Crystals of space group P-3m1, computed product of resistivity and mean free path, Poisson's ratio and Drude plasma energy

11 crystals of space group P-3m1 are listed below with their product of resistivity and mean free path, Poisson's ratio and Drude plasma energy. All values were calculated with PBEsol in VASP 6.6.1.

| crystal | resistivity × mean free path (×10⁻¹⁶ Ω m²) | Poisson's ratio | Drude plasma energy (eV) |
|---|---|---|---|
| RhRu | 4.962 | 0.29 | 7.54 |
| Ti3MoGe2 | 13.116 | 0.38 | 3.38 |
| SrGa2H2 | 102.830 | 0.15 | 1.74 |
| TaNbN2 | 16.094 | 0.25 | 4.57 |
| ZrHf2C3 | 28.894 | 0.21 | 3.39 |
| NiRu2 | 4.338 | 0.29 | 7.48 |
| Y3Mg2Sn | 25.960 | 0.28 | 2.49 |
| InCu2Ag | 8.421 | 0.39 | 8.11 |
| Al2Cu | 10.098 | 0.27 | 7.58 |
| WMoC2 | 13.633 | 0.24 | 4.21 |
| AlCo2Ge2 | 15.500 | 0.30 | 4.06 |

InCu2Ag has the highest Poisson's ratio in the table (0.39), and SrGa2H2 has the lowest Poisson's ratio (0.15). A larger product of resistivity and mean free path mostly goes with a lower Poisson's ratio in this table. Compare Y3Mg2Sn and WMoC2: product of resistivity and mean free path 25.960 ×10⁻¹⁶ Ω m² against 13.633 ×10⁻¹⁶ Ω m², Poisson's ratio 0.28 against 0.24. Despite the larger product of resistivity and mean free path, Y3Mg2Sn has the higher Poisson's ratio.